## Calculated transverse speed of sound, maximum zone-centre phonon frequency without LO shift, mean nearest-neighbour distance and Poisson's ratio for crystals that contain tungsten

For 9 crystals that contain tungsten, the transverse speed of sound, maximum zone-centre phonon frequency without LO shift, mean nearest-neighbour distance and Poisson's ratio were calculated with PET-OMat-S in UPET 0.3.1 and are given in the table.

| crystal | structure | transverse speed of sound (km/s) | max. phonon at Γ, no LO shift (cm⁻¹) | mean nearest-neighbour distance (Å) | Poisson's ratio |
|---|---|---|---|---|---|
| TaV2WC4 | C2/m | 4.0 | 692.02 | 2.121 | 0.2507 |
| TiAl6W | P4/mmm | 3.9 | 364.58 | 2.704 | 0.2277 |
| HfWO4 | P4/nmm | 3.5 | 658.81 | 2.190 | 0.2771 |
| Ru6W | I4/mmm | 3.3 | 212.55 | 2.681 | 0.2859 |
| WN | WC type | 2.9 | 387.66 | 2.208 | 0.3368 |
| WSnO5 | Cc | 2.8 | 935.08 | 1.913 | 0.2201 |
| MnW3 | R-3m | 2.7 | 234.09 | 2.697 | 0.3023 |
| TaW2Mo | Cmm2 | 2.5 | 226.37 | 2.744 | 0.3215 |
| Ta2WMo2 | Fmmm | 2.3 | 231.16 | 2.742 | 0.3465 |

A tendency is seen for the transverse speed of sound to be lower in crystals whose Poisson's ratio is higher. HfWO4 does not follow this tendency. Compared with WSnO5, it has the higher Poisson's ratio (0.2771 against 0.2201), but the higher transverse speed of sound (3.5 km/s against 2.8 km/s).